Calculated values: minimum direct gaps of crystals of four elements

The following 12 crystals of four elements are shown with minimum direct gaps. The calculations used mBJ and were run in VASP. The geometries come from an earlier relaxation with PBE. The mean atomic mass comes from the chemical formula, not from the calculations. Not all of these crystals may be possible to make. The calculations do not show this. Some are known only on paper.

```
crystal       structure  mean atomic mass (u)  minimum direct gap (eV)
InCuTeS      I2_12_12_1                    85                     0.41
LaCuSeO          P4/nmm                    74                     1.82
LuYIn2O6          I-42m                    59                     3.65
Sr2HfSnO6          I4/m                    57                     5.48
Zr4BiSb3O14        R-3m                    53                     2.90
Na2Sb2SeO3         Imm2                    52                     1.69
K2MgPbO4          F-43m                    47                     3.14
HfAl2SnO6        P4/mmm                    45                     2.84
Sr2ZrTiO6          P4mm                    41                     3.32
SrTi2SnO6         I-42m                    40                     1.66
ScAlCu2O4          C2/m                    33                     2.15
SiGeN2O              Cm                    29                     4.81
```

The minimum direct gap is largest for Sr2HfSnO6 (5.48 eV) and smallest for InCuTeS (0.41 eV). No clear link between mean atomic mass and minimum direct gap appears in these data.